For 15 crystals of space group P6/mmm, volume per atom and product of resistivity and mean free path were calculated with PBE using VASP 6.6.1 and are tabulated below.

```
crystal  volume per atom (Å³)  resistivity × mean free path (×10⁻¹⁶ Ω m²)
TiC2                     7.95                                       9.553
AlB2                     8.59                                       8.973
MoB2                     8.82                                       5.242
MgB2                     9.60                                       9.061
HfC2                     9.65                                       7.397
ScB2                    10.07                                       9.992
VP2                     13.07                                       4.856
TiGa2                   15.97                                      12.150
HfGa2                   17.48                                      12.214
ZrAl2                   18.14                                      13.498
BaRu2                   26.03                                      14.003
BaAu2                   29.09                                      24.363
CdBi2                   30.65                                       9.382
TlBi2                   32.75                                      10.982
BaLi2                   37.64                                      21.244
```

- Product of resistivity and mean free path and volume per atom tend to rise together.
- Compared with VP2, TiC2 has the larger product of resistivity and mean free path (9.553 ×10⁻¹⁶ Ω m² against 4.856 ×10⁻¹⁶ Ω m²), yet its volume per atom of 7.95 Å³ is smaller than the 13.07 Å³ of VP2.
- TiC2 and CdBi2 have nearly the same product of resistivity and mean free path (9.553 ×10⁻¹⁶ Ω m² and 9.382 ×10⁻¹⁶ Ω m²) but a clearly different volume per atom (7.95 Å³ and 30.65 Å³).